Table entries give the density, bulk modulus and longitudinal speed of sound for 13 crystals of two elements. These values come from r2SCAN calculations carried out in the unnamed plane-wave code.

```json
[
  {"crystal": "Co7Ni2 (P-31m)", "density (g/cm³)": 9.16, "bulk modulus (GPa)": 218, "longitudinal speed of sound (km/s)": 6.18},
  {"crystal": "NiGe (NiAs type)", "density (g/cm³)": 7.93, "bulk modulus (GPa)": 154, "longitudinal speed of sound (km/s)": 5.38},
  {"crystal": "Si3Sn (C2/m)", "density (g/cm³)": 3.62, "bulk modulus (GPa)": 79, "longitudinal speed of sound (km/s)": 6.44},
  {"crystal": "SiGe7 (Pmn2_1)", "density (g/cm³)": 4.97, "bulk modulus (GPa)": 75, "longitudinal speed of sound (km/s)": 5.53},
  {"crystal": "Ge7C (Pmn2_1)", "density (g/cm³)": 5.44, "bulk modulus (GPa)": 82, "longitudinal speed of sound (km/s)": 5.42},
  {"crystal": "NbMo (P2_1/m)", "density (g/cm³)": 9.40, "bulk modulus (GPa)": 222, "longitudinal speed of sound (km/s)": 5.82},
  {"crystal": "AgAu (P4/mmm)", "density (g/cm³)": 14.60, "bulk modulus (GPa)": 129, "longitudinal speed of sound (km/s)": 3.39},
  {"crystal": "YSn3 (Cu3Au type)", "density (g/cm³)": 7.14, "bulk modulus (GPa)": 63, "longitudinal speed of sound (km/s)": 3.48},
  {"crystal": "NbW3 (P4/mmm)", "density (g/cm³)": 16.39, "bulk modulus (GPa)": 282, "longitudinal speed of sound (km/s)": 5.24},
  {"crystal": "CoSi2 (fluorite)", "density (g/cm³)": 5.09, "bulk modulus (GPa)": 198, "longitudinal speed of sound (km/s)": 7.69},
  {"crystal": "MgO (wurtzite)", "density (g/cm³)": 2.84, "bulk modulus (GPa)": 121, "longitudinal speed of sound (km/s)": 8.05},
  {"crystal": "SiC (P-6m2)", "density (g/cm³)": 3.04, "bulk modulus (GPa)": 205, "longitudinal speed of sound (km/s)": 11.94},
  {"crystal": "PdSi (Pnma)", "density (g/cm³)": 7.56, "bulk modulus (GPa)": 163, "longitudinal speed of sound (km/s)": 5.82}
]
```

The table shows a tendency for the density to decrease as the longitudinal speed of sound increases. The tendency does not hold for Co7Ni2 and Ge7C. Of the two, Co7Ni2 has the higher longitudinal speed of sound, at 6.18 km/s compared with 5.42 km/s. Its density, however, is higher: 9.16 g/cm³ compared with 5.44 g/cm³. The density ranges from 2.84 g/cm³ for MgO to 16.39 g/cm³ for NbW3. Averaged over the 5 crystals that contain silicon, the density is 4.86 g/cm³. The remaining crystals average 9.11 g/cm³.